# Table of work function, surface energy and density of states near the Fermi level for films that contain silver

This table holds calculated work function, surface energy and density of states near the Fermi level for 8 films that contain silver. The calculations used PBE and were run in VASP.

```
crystal         crystal structure    film  work function (eV)  surface energy (J/m²)  DOS within 0.2 eV of the Fermi level (states/eV per atom)
Li2AgSn(110)              Heusler   9.2 Å                3.56                  0.543                                                       0.39
In2AgSn(110)               P4/mmm   9.4 Å                4.06                  0.380                                                       0.57
Al3Ag2(001)                  C2/m  10.0 Å                4.15                  0.897                                                       0.41
AgW4(010)                    Fmmm   4.5 Å                4.47                  2.307                                                       0.77
Ag3Pd(100)                 I4/mmm  10.3 Å                4.50                  0.973                                                       0.29
Cu3AgPt(11-20)                R3m   4.1 Å                4.61                  1.432                                                       0.65
AgAu(101)                  P4/mmm   7.2 Å                4.74                  0.714                                                       0.33
AgSe(110)             zinc blende   4.2 Å                5.74                  0.231                                                       1.14
```

Across the table, the density of states near the Fermi level and the work function vary without a clear pattern between them. In this set, AgSe(110) has the highest density of states near the Fermi level and Ag3Pd(100) the lowest density of states near the Fermi level, with values of 1.14 states/eV per atom and 0.29 states/eV per atom.